# Ionisation energy, minimum direct gap and electron affinity of films with (001) faces

Calculated values of ionisation energy, minimum direct gap and electron affinity are given for 9 films with (001) faces. The calculations used PBE+D3(BJ) in Quantum ESPRESSO 7.5. All structures were relaxed with PBEsol before these calculations.

```
crystal,crystal structure,film,ionisation energy (eV),minimum direct gap (eV),electron affinity (eV)
LiBr(001),–,"14 Å, Li at the surface",6.562,5.0,1.6
RbSO2F(001),P2_1/m,6.8 Å,6.319,4.5,1.9
SiGeO4(001),P-42_1m,16.7 Å,6.314,1.1,5.2
Na2Li3Br5(001),–,"14 Å, Na at the surface",6.088,4.7,1.4
RbCl(001),rock salt,13.1 Å,6.029,4.8,1.2
ZnP2(001),–,"14 Å, P at the surface",5.028,1.8,3.5
Li3Ag2Br5(001),–,"14 Å, Ag at the surface",4.847,3.0,3.7
Li3Cu2Br5(001),–,"14 Å, Cu at the surface",4.771,1.7,4.0
Zn3SbP5(001),–,"14 Å, Sb at the surface",4.360,1.8,3.1
```

The largest electron affinity belongs to SiGeO4(001) and the smallest electron affinity to RbCl(001). On the whole, the electron affinity falls as the minimum direct gap rises. For Li3Ag2Br5(001) and Zn3SbP5(001) the order is different: Li3Ag2Br5(001) has the larger minimum direct gap (3.0 eV versus 1.8 eV), while its electron affinity (3.7 eV) is larger than that of Zn3SbP5(001) (3.1 eV).